Minimum direct gap and mean nearest-neighbour distance computed for a set of films with (010) faces

Below are calculated minimum direct gap and mean nearest-neighbour distance for 8 films with (010) faces. The method throughout is r2SCAN, and the code is the unnamed code.

\begin{tabular}{lrrrr}
\hline
crystal & crystal structure & film & minimum direct gap (eV) & mean nearest-neighbour distance (Å) \\
\hline
Ga3Sb2P(010) & Imm2 & 12.5 Å & 0.72 & 2.458 \\
GaIn4Sb3As2(010) & Cm & 8.9 Å & 1.13 & 2.642 \\
ZnHg2Te3(010) & Imm2 & 6.7 Å & 1.30 & 2.701 \\
ZnSnAsP(010) & Cc & 4.1 Å & 1.56 & 2.387 \\
AlGa3As2P2(010) & Cm & 7.9 Å & 1.84 & 2.359 \\
Al2Ga2AsP3(010) & Cm & 7.9 Å & 1.86 & 2.343 \\
HfSiO4(010) & Cmmm & 9.8 Å & 1.67 & 1.849 \\
ZrO2(010) & Pca2\_1 & 15.3 Å & 3.96 & 2.069 \\
\hline
\end{tabular}

The largest mean nearest-neighbour distance belongs to ZnHg2Te3(010), with 2.701 Å, and the smallest mean nearest-neighbour distance to HfSiO4(010), with 1.849 Å. Where the mean nearest-neighbour distance is larger, the minimum direct gap is usually smaller. Take ZnHg2Te3(010) (mean nearest-neighbour distance 2.701 Å, minimum direct gap 1.30 eV) and Ga3Sb2P(010) (mean nearest-neighbour distance 2.458 Å, minimum direct gap 0.72 eV). The first has the larger mean nearest-neighbour distance, but its minimum direct gap is larger, which goes against the trend.